The minimum direct gap, formation energy and volume per atom of crystals that contain indium

This table contains 15 crystals that contain indium together with their minimum direct gap, formation energy and volume per atom. None of the values were taken from elsewhere, since I calculated all of them with LDA in GPAW.

```
crystal,minimum direct gap (eV),formation energy (eV/atom),volume per atom (Å³)
Al3InB2N6 (P3m1),1.1,-0.965,9.526
InAgO2 (R-3m),1.2,-1.270,14.073
KInO2 (R-3m),0.8,-1.573,16.163
AlGa2InP4 (P3m1),0.9,-0.374,21.166
ZnInPS (R3m),0.7,-0.497,21.770
GaInS2 (R3m),0.9,-0.643,22.586
In2SeS (Pmn2_1),1.2,-0.549,23.403
NaInSe2 (I4/mcm),1.3,-0.780,23.520
ZnIn2Se2S2 (Cmm2),0.9,-0.641,23.890
AlIn3As3P (P3m1),0.3,-0.265,25.263
LiInBr4 (Cmmm),1.5,-1.334,25.945
Al2InSb2As (Cm),0.6,-0.201,27.653
GaInAg2Te4 (I-4),0.2,-0.218,30.129
InAlSb2 (R3m),0.4,-0.114,30.646
AlIn2Sb3 (I-4m2),0.3,-0.111,31.434
```

The formation energy and the minimum direct gap mostly move in opposite directions: when the formation energy is higher, the minimum direct gap is usually smaller. An example that breaks the pattern is In2SeS compared with KInO2. Its formation energy (−0.549 eV/atom) is higher than that of KInO2 (−1.573 eV/atom), and still its minimum direct gap (1.2 eV) is larger than the 0.8 eV of KInO2. I found the highest formation energy for AlIn2Sb3, at −0.111 eV/atom, while the lowest belongs to KInO2, at −1.573 eV/atom. Averaged over the 3 crystals that contain antimony, the formation energy is −0.142 eV/atom. For the remaining crystals the average is −0.759 eV/atom.